Below are the outward shift of the neighbours and defect formation energy of 12 calcium vacancies. All values were calculated with PET-OMAD-S using UPET.

| crystal | crystal structure | defect | mean outward shift of neighbours (Å) | defect formation energy (eV) |
|---|---|---|---|---|
| CaLi2 | cubic Laves | Ca vacancy, cell of 23 atoms | -0.005 | 0.9 |
| CaMg2 | P6_3/mmc | Ca vacancy, cell of 35 atoms | -0.001 | 1.2 |
| SrCa3Mg8 | P3m1 | Ca vacancy (next to 4 Ca and 12 Mg), cell of 35 atoms | 0.000 | 1.6 |
| CaCu5 | P6/mmm | Ca vacancy, cell of 35 atoms | -0.051 | 2.6 |
| CaGaGe | P6_3/mmc | Ca vacancy (next to 6 Ge), cell of 35 atoms | 0.010 | 2.7 |
| CaZn2Sb2 | P-3m1 | Ca vacancy, cell of 29 atoms | -0.104 | 3.1 |
| CaPd2P2 | I4/mmm | Ca vacancy, cell of 24 atoms | -0.005 | 3.2 |
| CaAl2Si2 | P-3m1 | Ca vacancy, +1% biaxial strain in the (0001) plane, cell of 29 atoms | -0.068 | 3.6 |
| CaCuP | P6_3/mmc | Ca vacancy, cell of 23 atoms | -0.019 | 3.8 |
| CaIr2 | cubic Laves | Ca vacancy, cell of 23 atoms | -0.049 | 3.9 |
| CaZn2P2 | C2/m | Ca vacancy, +1.5% biaxial strain in the (10-10) plane, cell of 29 atoms | 0.009 | 4.4 |
| CaCuO2 | P4/mmm | Ca vacancy, cell of 31 atoms | 0.137 | 6.9 |

In these data, outward shift of the neighbours and defect formation energy do not appear to be related in any clear way. Of all entries, the Ca vacancy in CaCuO2 has the highest defect formation energy, at 6.9 eV, and the Ca vacancy in CaLi2 the lowest, at 0.9 eV. Defect formation energy averages 4.4 eV among the 3 crystals that contain copper and 2.7 eV among the others.